# Films that contain lead: band gap, ionisation energy and electron affinity

Below are band gap, ionisation energy and electron affinity for 8 films that contain lead. Every value is a calculated result. The calculations used TPSS and were run in VASP 6.6.1. PBEsol was used for an earlier relaxation of the crystal structures.

```
crystal         crystal structure                     film  band gap (eV)  ionisation energy (eV)  electron affinity (eV)
Pb2SeS(11-20)                P3m1                    6.3 Å          0.555                     4.6                   4.009
PbTe(001)               rock salt                   16.1 Å          0.886                     4.5                   3.621
SnPbSeS(11-20)                R3m                    8.4 Å          1.009                     4.4                   3.420
Pb3SeS2(10-10)              P-3m1                    7.3 Å          1.068                     5.1                   4.003
PbS(001)                rock salt                   11.8 Å          1.280                     4.4                   3.089
CaPbTe2(11-20)               R-3m                    9.0 Å          1.542                     4.7                   3.132
BaSn2PbS4(010)                  –  12 Å, Pb at the surface          1.876                     4.9                   3.015
BaSnPbO4(001)                   –  13 Å, Pb at the surface          2.433                     5.1                   2.670
```

Of all crystals in the table, Pb2SeS(11-20) has the largest electron affinity, with 4.009 eV. BaSnPbO4(001) has the smallest, with 2.670 eV. In this table, a larger band gap tends to go with a smaller electron affinity. The tendency has exceptions. Compare Pb3SeS2(10-10) with PbTe(001). The band gap is 1.068 eV for Pb3SeS2(10-10) and 0.886 eV for PbTe(001), so it is larger for Pb3SeS2(10-10). The electron affinity is 4.003 eV for Pb3SeS2(10-10) and 3.621 eV for PbTe(001), which is larger for Pb3SeS2(10-10). The 3 crystals that contain selenium have a mean electron affinity of 3.811 eV. The other crystals have a mean electron affinity of 3.105 eV.